This table holds calculated substitution energy and change in volume per atom for 7 point defects in crystals that contain mercury. The method is PBE, and the program is GPAW.

```
crystal     crystal structure                      defect  substitution energy (eV)  change in volume (%)
Cu2HgSiSe4                I-4  Bi-doped, cell of 32 atoms                     0.977                 3.523
ZnHgTeSe                 Pmm2  As-doped, cell of 32 atoms                     0.987                -1.808
Zn2Hg2SeS3               P3m1  Cd-doped, cell of 48 atoms                     0.046                 0.975
Cd2HgS3                  Imm2  Sb-doped, cell of 30 atoms                     1.999                 2.111
ZnHg4Te5                  R3m  As-doped, cell of 30 atoms                     0.901                -1.723
MgZn2HgSe4               Pmm2  Cl-doped, cell of 32 atoms                     0.297                 1.633
Zn2Cd2HgS5                R3m  Te-doped, cell of 30 atoms                     0.493                 2.381
```

The substitution energy ranges from 0.046 eV for Cd-doped Zn2Hg2SeS3 up to 1.999 eV for Sb-doped Cd2HgS3. In this table the substitution energy and the change in volume per atom show no clear relation. Bi-doped Cu2HgSiSe4 (substitution energy 0.977 eV) and As-doped ZnHgTeSe (substitution energy 0.987 eV) are nearly level in substitution energy. In change in volume per atom they differ clearly, 3.523 % against -1.808 %.

The energies are for neutral defects, and the reference for added or removed atoms is the pure elements.